**A table of computed density and volume per atom for crystals of the Cu3Au type**

Computed values of the density and volume per atom are given for 10 crystals of the Cu3Au type. We used PBE within VASP 6.6.1. Unlike the other columns, the mean atomic mass comes from the formula.

```
crystal  mean atomic mass (u)  density (g/cm³)  volume per atom (Å³)
K3Sc                       41              1.3                 53.12
Sr3Re                     112              5.7                 32.51
SiTe3                     103              6.5                 26.11
Dy3Re                     168             11.5                 24.37
Hf3Ti                     146             11.4                 21.20
ZnSe3                      76              6.2                 20.28
LaOs3                     177             16.5                 17.83
BeGa3                      55              5.5                 16.36
Al3W                       66              7.2                 15.30
CuW3                      154             16.9                 15.14
```

Crystals with a higher mean atomic mass tend to have a higher density. The trend is not strict. Compare Sr3Re with Al3W. The mean atomic mass is higher for Sr3Re (112 u against 66 u). The density is lower for Sr3Re (5.7 g/cm³ against 7.2 g/cm³). Sr3Re is less dense than Al3W despite its heavier atoms. The reason is the volume per atom, which is 32.51 Å³ for Sr3Re and 15.30 Å³ for Al3W. Since density is the mean atomic mass divided by this volume, the extra room outweighs the extra mass. The density reaches its maximum of 16.9 g/cm³ for CuW3. Its minimum, 1.3 g/cm³, belongs to K3Sc.